Calculations with PBE in VASP provided the maximum atomic spin moment and density of states near the Fermi level of 11 point defects in crystals that contain cobalt, which are presented in the following table.

```
crystal    crystal structure                                      defect  max. spin moment of an atom (μB)  DOS within 0.4 eV of the Fermi level (states/eV per atom)
ZnCo3Si5                P3m1         Co-on-Zn antisite, cell of 36 atoms                             0.782                                                      0.509
Al2Co              CdI2 type         Co-on-Al antisite, cell of 27 atoms                             0.856                                                      0.725
CoSe2                   Pa-3                                    12.5% Te                             0.891                                                      0.595
Zr2VCoH6                Amm2                  Mo-doped, cell of 30 atoms                             1.029                                                      0.435
Co2Cu                 I4/mmm         Cu-on-Co antisite, cell of 27 atoms                             1.620                                                      0.976
Co                       fcc                                    6.25% Ni                             1.680                                                      1.156
CoNiCu2                   Cm                                    16.7% Pt                             1.705                                                      1.002
Co2Pd                 I4/mmm                                      20% Ni                             1.763                                                      1.072
Co3Ni2Pt3                R3m                                    16.7% Cu                             1.945                                                      1.227
Co23B6                 Fm-3m            C interstitial, cell of 30 atoms                             1.948                                                      1.081
Fe6Co5Ni                Pmmm  Co vacancy (site 2 of 3), cell of 23 atoms                             2.814                                                      0.829
```

Among the crystals in the table, the Co vacancy in Fe6Co5Ni has the largest maximum atomic spin moment, at 2.814 μB, and the Co-on-Zn antisite in ZnCo3Si5 has the smallest maximum atomic spin moment, at 0.782 μB. For most pairs of crystals in the table, the one with the larger maximum atomic spin moment also has the higher density of states near the Fermi level. The Co vacancy in Fe6Co5Ni and Co with 6.25% Ni go against this tendency. The Co vacancy in Fe6Co5Ni has the larger maximum atomic spin moment of the two (2.814 μB against 1.680 μB). Yet its density of states near the Fermi level is lower: 0.829 states/eV per atom against 1.156 states/eV per atom. Crystals that contain nickel, 3 in number, show a mean maximum atomic spin moment of 2.155 μB, while the others show 1.321 μB.